# Crystals that contain platinum compared by densities of states near the Fermi level

Using PBE in Quantum ESPRESSO, we computed the densities of states near the Fermi level of 16 crystals that contain platinum. The table summarizes what came out. The structures used here were first relaxed with PBEsol. The tabulated values were then calculated on those fixed structures. The mean atomic mass is listed for reference only. It is taken from the formula and was not calculated.

```
crystal,mean atomic mass (u),DOS within 0.2 eV of the Fermi level (states/eV per atom)
Pt6Si2Pb (P-62m),159.32,0.22
NiPtRuSi6 (Imm2),58.15,0.25
PdPtSi2 (Pmn2_1),89.42,0.25
NiPd2PtSi4 (Pm),72.37,0.26
Al5PtRh4 (P4/m),74.16,0.27
Ag5Pt (P-3m1),122.41,0.30
Ni2Pt2Si3Ge (Pm),83.05,0.34
CdPtPb (half-Heusler),171.56,0.38
Co3PtSi4 (R3),60.53,0.43
Al3CoNiPt (P4mm),65.61,0.49
TiAl2Pt3 (P-3m1),114.51,0.54
Ti3PtSi4 (Pm),56.38,0.63
PtRhO4 (Cmmm),60.33,0.64
Ni3Pt3Sb2 (P-4m2),125.60,0.88
CoNiPt (Imm2),104.24,0.92
AgPt2BiO4 (I4/mmm),96.38,1.00
```

No clear trend links density of states near the Fermi level to mean atomic mass in this set of crystals. Group the rows into the 7 crystals that contain silicon and the rest. The first group has a mean density of states near the Fermi level of 0.34 states/eV per atom, the second a mean of 0.60 states/eV per atom. The highest density of states near the Fermi level in the table belongs to AgPt2BiO4, and the lowest density of states near the Fermi level belongs to Pt6Si2Pb.